For 11 films that contain aluminium, the electron affinity, minimum direct gap and ionisation energy given below were calculated with HSE06 using VASP. Before these calculations, the crystal structures had been relaxed with PBEsol.

\begin{tabular}{lrrrrr}
\hline
crystal & crystal structure & film & electron affinity (eV) & minimum direct gap (eV) & ionisation energy (eV) \\
\hline
Al3AsP2(100) & Imm2 & 3.9 Å & 3.43 & 3.120 & 6.4 \\
Al2AsP(11-20) & R3m & 7.9 Å & 4.11 & 2.253 & 6.0 \\
AlBN2(010) & Pmc2\_1 & 20.1 Å & 2.88 & 3.187 & 6.0 \\
Al3In2P5(11-20) & R3m & 6.0 Å & 4.76 & 1.247 & 5.9 \\
AlGa4As3P2(11-20) & R3m & 7.9 Å & 3.86 & 2.254 & 5.6 \\
Al2BiAs(11-20) & P3m1 & 4.2 Å & 3.39 & 2.219 & 5.6 \\
AlGa2As3(11-20) & P3m1 & 6.0 Å & 4.72 & 1.181 & 5.5 \\
AlGa4As4P(100) & I-4m2 & 8.0 Å & 3.81 & 2.122 & 5.5 \\
AlBP2(11-20) & R3m & 8.8 Å & 4.35 & 1.623 & 5.5 \\
AlIn4Sb3As2(010) & Cm & 6.7 Å & 4.40 & 1.140 & 5.2 \\
AlGa2Sb2As(010) & Imm2 & 8.5 Å & 3.78 & 1.511 & 5.1 \\
\hline
\end{tabular}

A larger minimum direct gap tends to go with a smaller electron affinity in this table. For Al2AsP(11-20) and AlGa2Sb2As(010), the minimum direct gap is 2.253 eV and 1.511 eV, and the electron affinity is 4.11 eV and 3.78 eV. Here the crystal with the larger minimum direct gap has the larger electron affinity, against the tendency. A second case of this kind involves Al3In2P5(11-20) and AlIn4Sb3As2(010). Here Al3In2P5(11-20) has the larger minimum direct gap (1.247 eV versus 1.140 eV), and still the electron affinity of Al3In2P5(11-20), 4.76 eV, is larger than that of AlIn4Sb3As2(010), 4.40 eV.